This page collects calculated Fermi velocity and density of states near the Fermi level for 13 crystals of four elements. The calculations were carried out in VASP at the r2SCAN+rVV10 level. All structures had been relaxed beforehand, with PBE. The mean atomic mass is not a calculated result but follows from the formula.

```
crystal,structure,mean Fermi velocity (×10⁵ m/s),mean atomic mass (u),DOS within 0.2 eV of the Fermi level (states/eV per atom)
TaAlAgRu,F-43m,2.72,104.2,0.900
HfTaSiC,R3m,4.54,99.9,0.565
TaNbCN,P3m1,3.71,75.0,0.564
NbGeSnC,Pmm2,4.62,74.1,0.534
GaNiCuPd,F-43m,5.67,74.6,0.528
TaSiSnC,Pmm2,3.89,84.9,0.512
SnPbBiSb,R3m,6.81,164.2,0.495
AlNiCuPt,F-43m,6.60,86.1,0.487
AlInSbAs,R3m,7.85,84.6,0.438
CuAuSnBi,P3m1,8.08,147.1,0.432
NiCuAgSn,F-43m,8.59,87.2,0.390
TaWSiN,Pmm2,4.84,101.7,0.347
GeSnPbC,Pmm2,6.67,102.6,0.318
```

The density of states near the Fermi level of TaAlAgRu, 0.900 states/eV per atom, is the highest value in the table. At the other end, 0.318 states/eV per atom is obtained for GeSnPbC. Density of states near the Fermi level and Fermi velocity tend to run in opposite directions: where the density of states near the Fermi level is higher, the Fermi velocity is mostly lower.

An exception is found for SnPbBiSb and TaWSiN: the density of states near the Fermi level of SnPbBiSb is higher (0.495 states/eV per atom against 0.347 states/eV per atom), yet its Fermi velocity is higher (6.81 ×10⁵ m/s against 4.84 ×10⁵ m/s). A mean density of states near the Fermi level of 0.608 states/eV per atom is found for the 3 crystals that contain aluminium, compared with 0.468 states/eV per atom for the rest.